A table of mean nearest-neighbour distance and surface energy for films that contain arsenic

Here we look at 20 films that contain arsenic. For each one, the mean nearest-neighbour distance and surface energy were calculated with PET-OMAD-S, using UPET.

| crystal | crystal structure | film | mean nearest-neighbour distance (Å) | surface energy (J/m²) |
|---|---|---|---|---|
| GaTlAsP(11-20) | P3m1 | 4.1 Å | 2.397 | 0.4 |
| Ga2InAs3(110) | Cmc2_1 | 8.0 Å | 2.454 | 0.5 |
| MgSiAs2(010) | Pna2_1 | 12.6 Å | 2.392 | 0.6 |
| MoAs2(100) | C2/m | 3.9 Å | 2.527 | 1.3 |
| Ga3SbAsP(010) | Cm | 6.1 Å | 2.410 | 0.7 |
| Ga2In3AsP4(11-20) | R3m | 6.2 Å | 2.428 | 0.7 |
| CdSnAs2(11-20) | R-3m | 7.9 Å | 2.698 | 0.6 |
| AlGa3SbAs3(11-20) | P3m1 | 6.2 Å | 2.459 | 0.6 |
| GaAs(10-10) | wurtzite | 3.5 Å | 2.410 | 0.5 |
| InAs(110) | zinc blende | 8.6 Å | 2.623 | 0.5 |
| MgCdAsCl(11-20) | P3m1 | 8.8 Å | 2.507 | 0.2 |
| In6SbAs5(010) | Cm | 6.5 Å | 2.648 | 0.5 |
| In2AgAsSe2(100) | I-4m2 | 4.3 Å | 2.553 | 0.4 |
| In3SbAs2(11-20) | P3m1 | 6.6 Å | 2.665 | 0.5 |
| GaInAs2(11-20) | R3m | 10.4 Å | 2.491 | 0.5 |
| CuAsS(100) | Pnma | 17.1 Å | 2.246 | 0.4 |
| Ga3SbAs2(010) | Imm2 | 6.3 Å | 2.488 | 0.7 |
| Al5AsP4(100) | Imm2 | 7.8 Å | 2.345 | 1.0 |
| GaInBiAs(11-20) | R3m | 8.8 Å | 2.568 | 0.4 |
| Ga2In2AsP3(11-20) | R3m | 4.1 Å | 2.370 | 0.6 |

In this table, the mean nearest-neighbour distance and the surface energy show no clear relation to each other. Of the crystals in the table, CdSnAs2(11-20) has the largest mean nearest-neighbour distance, at 2.698 Å, and CuAsS(100) has the smallest, at 2.246 Å.